Defect formation energy and outward shift of the neighbours of point defects in crystals that contain oxygen

This section reports calculated values of the defect formation energy and outward shift of the neighbours for 8 point defects in crystals that contain oxygen. All calculations were carried out in MACE 0.3.16 at the MACE-MPA-0 level.

<table>
<tr><th>crystal</th><th>crystal structure</th><th>defect</th><th>defect formation energy (eV)</th><th>mean outward shift of neighbours (Å)</th></tr>
<tr><td>NaLiTaNbO6</td><td>R3</td><td>Nb vacancy, cell of 39 atoms</td><td>14.64</td><td>0.492</td></tr>
<tr><td>AlGaCu2O4</td><td>P-3m1</td><td>Ga vacancy, cell of 31 atoms</td><td>6.06</td><td>0.106</td></tr>
<tr><td>Sr2ZrRuO6</td><td>I4/m</td><td>Sr vacancy, cell of 29 atoms</td><td>5.42</td><td>0.064</td></tr>
<tr><td>ZrHfTi2O8</td><td>P2</td><td>O vacancy (site 2 of 4), cell of 23 atoms</td><td>5.32</td><td>0.110</td></tr>
<tr><td>CuO</td><td>P4_2/mmc</td><td>Cu vacancy, cell of 31 atoms</td><td>−0.15</td><td>0.194</td></tr>
<tr><td>In2CO</td><td>R3m</td><td>C vacancy, cell of 27 atoms</td><td>−1.79</td><td>0.028</td></tr>
<tr><td>MgZnO2</td><td>R-3m</td><td>Mg-on-Zn antisite, cell of 28 atoms</td><td>−2.84</td><td>−0.028</td></tr>
<tr><td>AlInCu2O4</td><td>R-3m</td><td>Al-on-In antisite, cell of 32 atoms</td><td>−3.96</td><td>−0.198</td></tr>
</table>

The outward shift of the neighbours and the defect formation energy show a broad tendency to go together. Crystals with a larger outward shift of the neighbours mostly also have a higher defect formation energy. Against this tendency, the Cu vacancy in CuO has a larger outward shift of the neighbours than the Ga vacancy in AlGaCu2O4 (0.194 Å and 0.106 Å) but a lower defect formation energy (−0.15 eV and 6.06 eV). The crystals the Nb vacancy in NaLiTaNbO6 and the Al-on-In antisite in AlInCu2O4 mark the two ends of the range in defect formation energy, with 14.64 eV and −3.96 eV, respectively.

Defect energies here refer to neutral defects, with the pure elements as the source and sink of exchanged atoms.